# Crystals that contain antimony: mean nearest-neighbour distance and density

Below are 9 crystals that contain antimony. Their mean nearest-neighbour distance and density were calculated with PBE. The program was GPAW 26.7.0. The column with the mean atomic mass needs no calculation. The formula determines it.

```
crystal	mean nearest-neighbour distance (Å)	density (g/cm³)	mean atomic mass (u)
HgGeBiSb (R3m)	2.80	7.1	151.0
CdSnBiSb (R3m)	2.86	6.2	140.5
Sr2AgAuSb2 (P-6m2)	3.01	6.9	120.6
Sn4Sb2BrCl (P2/m)	3.11	5.5	104.2
Sb5As3 (Cm)	2.71	6.0	104.2
Mn2CoAuSb2 (R3m)	2.54	8.8	101.5
Sb3As5 (R3m)	2.65	5.9	92.5
Ga4SbAs3 (P3m1)	2.52	5.1	78.2
AlSb (Pa-3)	2.66	4.5	74.4
```

As a rule, a higher mean atomic mass goes with a higher density in this table. Compare CdSnBiSb with Mn2CoAuSb2. CdSnBiSb has a mean atomic mass of 140.5 u, Mn2CoAuSb2 one of 101.5 u. Still, CdSnBiSb has a lower density, with 6.2 g/cm³ against 8.8 g/cm³. CdSnBiSb has the heavier atoms. Still, it is the less dense of the two. Its atoms take up more room, 37.5 Å³ per atom against 19.1 Å³ for Mn2CoAuSb2. Density is mean atomic mass over volume per atom, so this explains the result. No crystal in the table has a density above that of Mn2CoAuSb2, which is 8.8 g/cm³. No crystal has one below that of AlSb, which is 4.5 g/cm³.